We calculated the effective electron mass, effective hole mass and minimum direct gap of 11 crystals that contain aluminium with r2SCAN, using VASP. The results are shown in the table below. The mean atomic mass is not a result of the calculations. It follows directly from the chemical formula.

```json
[
  {"crystal": "Al2CO (P-4m2)", "electron mass (mₑ)": 0.3, "hole mass (mₑ)": 0.698, "minimum direct gap (eV)": 1.77, "mean atomic mass (u)": 20.49},
  {"crystal": "Li3AlGa2O6 (P-31m)", "electron mass (mₑ)": 0.5, "hole mass (mₑ)": 1.217, "minimum direct gap (eV)": 5.65, "mean atomic mass (u)": 23.60},
  {"crystal": "NaAlSi2O6 (C2/c)", "electron mass (mₑ)": 0.4, "hole mass (mₑ)": 2.613, "minimum direct gap (eV)": 6.36, "mean atomic mass (u)": 20.21},
  {"crystal": "Al2Ga3N5 (R3m)", "electron mass (mₑ)": 0.2, "hole mass (mₑ)": 0.578, "minimum direct gap (eV)": 2.78, "mean atomic mass (u)": 33.32},
  {"crystal": "InAlN2 (P-6m2)", "electron mass (mₑ)": 0.2, "hole mass (mₑ)": 0.603, "minimum direct gap (eV)": 1.79, "mean atomic mass (u)": 42.45},
  {"crystal": "Al5InN6 (P3m1)", "electron mass (mₑ)": 0.4, "hole mass (mₑ)": 0.816, "minimum direct gap (eV)": 1.86, "mean atomic mass (u)": 27.81},
  {"crystal": "AlGaCdTe4 (I-4)", "electron mass (mₑ)": 0.6, "hole mass (mₑ)": 0.334, "minimum direct gap (eV)": 2.05, "mean atomic mass (u)": 102.79},
  {"crystal": "Sc4Al3N7 (C2/m)", "electron mass (mₑ)": 0.4, "hole mass (mₑ)": 0.441, "minimum direct gap (eV)": 1.66, "mean atomic mass (u)": 25.63},
  {"crystal": "Al4SbAsP2 (Pmm2)", "electron mass (mₑ)": 0.3, "hole mass (mₑ)": 0.367, "minimum direct gap (eV)": 1.02, "mean atomic mass (u)": 45.82},
  {"crystal": "AlIn2As3 (I-4m2)", "electron mass (mₑ)": 0.1, "hole mass (mₑ)": 0.126, "minimum direct gap (eV)": 0.79, "mean atomic mass (u)": 80.23},
  {"crystal": "Al2Ga4As3P3 (P3m1)", "electron mass (mₑ)": 0.1, "hole mass (mₑ)": 0.259, "minimum direct gap (eV)": 1.24, "mean atomic mass (u)": 54.21}
]
```

Comparing any two crystals in the table, the one with the higher mean atomic mass will usually have the smaller effective hole mass. This is a general pattern rather than a rule without exceptions. We can see an exception when we compare InAlN2 with Sc4Al3N7. InAlN2 has the higher mean atomic mass (42.45 u against 25.63 u), and yet its effective hole mass of 0.603 mₑ is larger than the 0.441 mₑ of Sc4Al3N7. For Al2CO the mean atomic mass is 20.49 u, and for NaAlSi2O6 it is 20.21 u, which is very close. The effective hole mass of the two is not close at all: 0.698 mₑ compared with 2.613 mₑ. Taking the mean effective hole mass over the 3 crystals that contain oxygen gives 1.509 mₑ. For the remaining crystals, the mean is 0.441 mₑ.